The table below lists the electron affinity, minimum direct gap and ionisation energy of 7 films with (010) faces, which we calculate with PBE+D3(BJ) in CP2K 2026.2. The crystal structures come from an earlier relaxation with PBEsol.

| crystal | crystal structure | film | electron affinity (eV) | minimum direct gap (eV) | ionisation energy (eV) |
|---|---|---|---|---|---|
| Zn2SeS(010) | Pmc2_1 | 13.4 Å | 3.87 | 1.767 | 5.636 |
| Ge5Sn(010) | Imm2 | 12.4 Å, H-capped | 3.91 | 0.512 | 4.176 |
| AlGa2As3(010) | Imm2 | 18.1 Å | 4.17 | 1.175 | 5.028 |
| InTe(010) | C2/m | 4.5 Å | 4.31 | 0.977 | 5.090 |
| In2CuAuO4(010) | C2/m | 5.0 Å | 4.39 | 0.273 | 4.549 |
| SiGeO4(010) | P2_1/c | 6.5 Å | 5.64 | 2.945 | 8.588 |
| SnSiO4(010) | Cmmm | 6.4 Å | 5.77 | 1.716 | 7.487 |

In most cases, a crystal with a higher ionisation energy also has a larger minimum direct gap. The tendency does not hold for InTe(010) and AlGa2As3(010). With 5.090 eV against 5.028 eV, InTe(010) has the higher ionisation energy, yet its minimum direct gap is smaller: 0.977 eV against 1.175 eV.